Crystals that contain germanium: densities of states near the Fermi level

For 11 crystals that contain germanium, the table gives the densities of states near the Fermi level as obtained from LDA calculations carried out with GPAW 26.7.0. The geometries entering these calculations come from an earlier relaxation with rev-vdW-DF2. Unlike the other columns, the mean atomic mass needs no calculation. It is fixed by the formula alone.

\begin{tabular}{lrrr}
\hline
crystal & structure & mean atomic mass (u) & DOS within 0.2 eV of the Fermi level (states/eV per atom) \\
\hline
Si5GeC4 & P3m1 & 26.11 & 0.20 \\
HfGeSnC & P3m1 & 95.46 & 0.57 \\
Ti2Ge2SnC & P3m1 & 61.95 & 0.57 \\
ZnGeSeS & P-6m2 & 62.26 & 0.27 \\
BeGeTeSe & P-6m2 & 72.05 & 0.20 \\
VGe2Sb & R3m & 79.49 & 0.82 \\
Si3Ge2Sn2C3 & P3m1 & 50.30 & 0.17 \\
GeH4 & Pmma & 15.33 & 0.14 \\
SnGeSiC & P3m1 & 57.86 & 0.18 \\
Si4Ge2SnC3 & P3m1 & 41.23 & 0.22 \\
Si4GeC3 & P3m1 & 27.63 & 0.23 \\
\hline
\end{tabular}

If the crystals are compared in pairs, the one with the higher mean atomic mass mostly has the higher density of states near the Fermi level too. An exception is found in SnGeSiC and Si4GeC3, where the crystal with the higher mean atomic mass, SnGeSiC (57.86 u against 27.63 u), has the lower density of states near the Fermi level, 0.18 states/eV per atom against 0.23 states/eV per atom.

Averaged over the 5 crystals that contain silicon, the density of states near the Fermi level is 0.20 states/eV per atom. For the remaining crystals the mean is 0.43 states/eV per atom. In mean atomic mass, Ti2Ge2SnC and ZnGeSeS hardly differ (61.95 u against 62.26 u). In density of states near the Fermi level, however, they are well apart, at 0.57 states/eV per atom and 0.27 states/eV per atom.

We should keep in mind that such calculations do not show whether every one of these crystals can be made. Some are known only on paper.